**Crystals that contain selenium and their calculated density, band gap, elastic constant C11 and elastic constant C44**

The following table gives calculated values of density, band gap, elastic constant C11 and elastic constant C44 for 8 crystals that contain selenium. The calculations were carried out in the unnamed code at the r2SCAN level.

```
crystal	structure	density (g/cm³)	band gap (eV)	C11 (GPa)	C44 (GPa)
BaHgSe2	R-3m	4.7	2.191	24.0	0.4
Na2Se	P6_3/mmc	3.1	1.869	51.0	17.7
In2CdSe4	I-4	5.3	1.455	40.7	23.0
NaSbSe2	R-3m	4.9	0.928	84.3	24.2
Hf5Se4	I4/m	10.5	0.000	135.2	69.5
ZnHg3Se4	P-43m	7.4	0.000	65.5	23.8
In2AgBiSe2	I-4m2	6.2	0.000	71.6	17.8
Hg4TeSe3	P3m1	7.8	0.000	64.2	10.9
```

Crystals with a higher elastic constant C11 tend to have a higher elastic constant C44 as well, although the trend is not strict. An exception to the trend appears when Hg4TeSe3 is compared with In2CdSe4. The elastic constant C11 of Hg4TeSe3, 64.2 GPa, is higher than that of In2CdSe4, 40.7 GPa, and still its elastic constant C44 is lower, 10.9 GPa against 23.0 GPa.